# Comparing crystals that contain nitrogen by minimum direct gaps

Using HSE06 in VASP, we calculated the minimum direct gaps of 7 crystals that contain nitrogen, and the results are collected in the table below. The crystal structures had already been relaxed with PBE before these calculations were made. The mean atomic mass needs no calculation of this kind, as it follows from the formula alone.

```
crystal           minimum direct gap (eV)  mean atomic mass (u)
YAl2BN4 (P3m1)                       3.16                 26.21
ScGaIn2N4 (P3m1)                     1.82                 50.04
AlIn2N3 (Cmc2_1)                     1.92                 49.77
Sc3GaN4 (P-6m2)                      2.30                 32.58
ZrSi2GeN4O2 (P1)                     4.80                 30.80
Ga2InB3N6 (P3m1)                     1.53                 30.89
TaNbN2 (Imm2)                        1.11                 75.47
```

On the whole, crystals with a higher mean atomic mass have a smaller minimum direct gap, though the rule is not strict. The trend is not without exceptions. The mean atomic mass of AlIn2N3 is higher than that of Ga2InB3N6, 49.77 u compared with 30.89 u, but the minimum direct gap of AlIn2N3 is larger: 1.92 eV against 1.53 eV.